# Computed lattice parameter c and shear modulus for crystals with the wurtzite structure

Using MACE-MPA-0 in MACE, we calculated the lattice parameter c and shear modulus of 16 crystals with the wurtzite structure, and the results are collected in the table below. The mean atomic mass needs no calculation of this kind, as it follows from the formula alone.

```
crystal  c (Å)  shear modulus (GPa)  mean atomic mass (u)
InBi     7.898                 12.2                161.90
MgTe     7.513                 12.1                 75.95
HgSe     7.248                 12.6                139.78
CdSe     7.188                 13.1                 95.69
AlP      6.383                 43.0                 28.98
ZnS      6.311                 30.9                 48.72
BeSe     6.046                 45.4                 43.99
HgO      6.018                  7.0                108.29
SnC      5.916                 49.3                 65.36
CdO      5.797                 18.3                 64.20
BeS      5.689                 55.1                 20.54
BAs      5.640                 81.9                 42.87
GeC      5.389                109.0                 42.32
ZnO      5.319                 40.1                 40.69
MgO      5.176                 49.9                 20.15
ZrC      4.726                 52.1                 51.62
```

Of all the crystals here, GeC has the highest shear modulus, at 109.0 GPa, and HgO the lowest shear modulus, at 7.0 GPa. Where the shear modulus is higher, the mean atomic mass is usually lower. The comparison of ZrC with ZnO goes against the trend. With 52.1 GPa to 40.1 GPa, ZrC has the higher shear modulus, but with 51.62 u to 40.69 u, its mean atomic mass is the higher of the two.